Calculated values of density and volume per atom for 12 crystals of space group R-3m that contain platinum follow. Method: EAM. Program: LAMMPS 22 Jul 2025. The mean atomic mass is taken from the formula, not from any calculation.

| crystal | density (g/cm³) | mean atomic mass (u) | volume per atom (Å³) |
|---|---|---|---|
| FeNi6Pt | 11.214 | 75.4 | 11.16 |
| CoNi6Pt | 11.244 | 75.8 | 11.19 |
| Co2Ni4Pt | 11.230 | 78.2 | 11.57 |
| FeNi2Pt | 12.797 | 92.1 | 11.95 |
| Fe2NiPt | 12.681 | 91.4 | 11.96 |
| CoNiPt2 | 16.488 | 126.9 | 12.79 |
| CoCuPt2 | 16.534 | 128.2 | 12.87 |
| Ni4PdPt | 11.195 | 89.4 | 13.26 |
| Fe2Pt3 | 17.071 | 139.4 | 13.56 |
| Pd3Pt | 14.545 | 128.6 | 14.68 |
| Ag5Pt3 | 15.041 | 140.6 | 15.52 |
| TiPt | 12.600 | 121.5 | 16.01 |

Of these crystals, TiPt has the largest volume per atom, at 16.01 Å³, and FeNi6Pt the smallest volume per atom, at 11.16 Å³. As a rule, the mean atomic mass is higher where the volume per atom is larger. Against this, TiPt has a larger volume per atom than Fe2Pt3 (16.01 Å³ against 13.56 Å³) but a lower mean atomic mass (121.5 u against 139.4 u). The volume per atom averages 11.98 Å³ among the 7 crystals that contain nickel and 14.53 Å³ among the others.